### Calculated minimum direct gaps of crystals that contain antimony

For 13 crystals that contain antimony, the table gives minimum direct gaps as calculated with PBE in FLEUR MaX-R8.1. All structures had first been relaxed, using PBEsol. The mean atomic mass follows directly from each formula.

| crystal | mean atomic mass (u) | minimum direct gap (eV) |
|---|---|---|
| Li2NbSbO6 (R-3) | 32.5 | 3.33 |
| CaSb2O6 (P-31m) | 42.2 | 3.26 |
| AlSbN2 (Pmc2_1) | 44.2 | 1.06 |
| LiSbSO (R3m) | 44.2 | 2.04 |
| GeSb2O6 (P-31m) | 45.8 | 1.96 |
| Al4SbAs2P (Cm) | 51.3 | 1.02 |
| SrTaSbO6 (F-43m) | 54.0 | 3.06 |
| AlGaSbP (P3m1) | 62.4 | 0.28 |
| Al2SbAs (Pmn2_1) | 62.7 | 0.92 |
| Al2GaSb3 (P3m1) | 81.5 | 0.56 |
| GaAlSb2 (P-4m2) | 85.1 | 0.55 |
| AlGa2Sb3 (I-4m2) | 88.6 | 0.42 |
| Tl3SbTe3 (R3m) | 159.7 | 0.25 |

Li2NbSbO6 has the largest minimum direct gap, 3.33 eV, and Tl3SbTe3 the smallest, 0.25 eV. Minimum direct gap and mean atomic mass tend to move in opposite directions, a larger minimum direct gap mostly paired with a lower mean atomic mass. Exceptions exist. For SrTaSbO6, the minimum direct gap is 3.06 eV and the mean atomic mass 54.0 u, for AlSbN2 they are 1.06 eV and 44.2 u, so the minimum direct gap of SrTaSbO6 is larger while its mean atomic mass is higher. Averaged over the 5 crystals that contain oxygen, the minimum direct gap is 2.73 eV, against 0.63 eV for the others.

Not all of these crystals need be makeable, and calculations of this kind cannot tell. Some exist only on paper.